## Minimum direct gap and ionisation energy across films with (010) faces

The table lists minimum direct gap and ionisation energy for 10 films with (010) faces. All values were calculated with HSE06@PBE in GPAW. Geometry: relaxed with r2SCAN before the calculations shown here.

| crystal | crystal structure | film | minimum direct gap (eV) | ionisation energy (eV) |
|---|---|---|---|---|
| TlAgTe(010) | Pnma | 4.8 Å | 1.14 | 4.29 |
| GaIn2AsP2(010) | Imm2 | 12.3 Å | 1.51 | 5.33 |
| SiGe(010) | Ama2 | 11.1 Å, H-capped | 1.74 | 5.09 |
| Cd2TeSe(010) | Pmn2_1 | 8.9 Å | 2.00 | 5.93 |
| Al2GaInSb2P2(010) | Cm | 4.1 Å | 2.31 | 5.66 |
| MgCd2Te2Se(010) | Cm | 9.0 Å | 2.52 | 6.12 |
| Al2GaAsP2(010) | Imm2 | 3.9 Å | 2.87 | 6.11 |
| GeSnO4(010) | Cmmm | 6.6 Å | 2.98 | 9.04 |
| AlB2N3(010) | Cc | 4.0 Å | 3.91 | 6.76 |
| CaF2(010) | Pmc2_1 | 12.5 Å | 8.02 | 9.69 |

The largest minimum direct gap in the table belongs to CaF2(010). The smallest belongs to TlAgTe(010). Minimum direct gap and ionisation energy tend to go together. Where the minimum direct gap is larger, the ionisation energy is usually higher too. Compare SiGe(010) with GaIn2AsP2(010). SiGe(010) has the larger minimum direct gap: 1.74 eV against 1.51 eV. Its ionisation energy is lower, though: 5.09 eV against 5.33 eV.